For 10 elemental crystals, the density of states near the Fermi level and volume per atom were calculated with AM05, using Quantum ESPRESSO, and the results are collected in the table.

```json
[
  {"crystal": "Te", "structure": "Pm-3m", "DOS within 0.2 eV of the Fermi level (states/eV per atom)": 0.6, "volume per atom (Å³)": 31.44},
  {"crystal": "Sn", "structure": "diamond", "DOS within 0.2 eV of the Fermi level (states/eV per atom)": 0.1, "volume per atom (Å³)": 35.34},
  {"crystal": "Pt", "structure": "hcp", "DOS within 0.2 eV of the Fermi level (states/eV per atom)": 1.8, "volume per atom (Å³)": 15.03},
  {"crystal": "Sc", "structure": "hcp", "DOS within 0.2 eV of the Fermi level (states/eV per atom)": 2.0, "volume per atom (Å³)": 23.93},
  {"crystal": "Pd", "structure": "I4/mmm", "DOS within 0.2 eV of the Fermi level (states/eV per atom)": 1.5, "volume per atom (Å³)": 14.67},
  {"crystal": "Ir", "structure": "bcc", "DOS within 0.2 eV of the Fermi level (states/eV per atom)": 1.9, "volume per atom (Å³)": 14.47},
  {"crystal": "Cu", "structure": "bcc", "DOS within 0.2 eV of the Fermi level (states/eV per atom)": 0.3, "volume per atom (Å³)": 11.27},
  {"crystal": "Hf", "structure": "fcc", "DOS within 0.2 eV of the Fermi level (states/eV per atom)": 1.4, "volume per atom (Å³)": 21.60},
  {"crystal": "Ge", "structure": "diamond", "DOS within 0.2 eV of the Fermi level (states/eV per atom)": 0.0, "volume per atom (Å³)": 22.91},
  {"crystal": "Cu", "structure": "fcc", "DOS within 0.2 eV of the Fermi level (states/eV per atom)": 0.3, "volume per atom (Å³)": 11.21}
]
```

Sorting by density of states near the Fermi level does not put the volume per atom values into any recognisable order. The largest volume per atom in this set belongs to Sn (35.34 Å³) and the smallest to Cu (fcc) (11.21 Å³).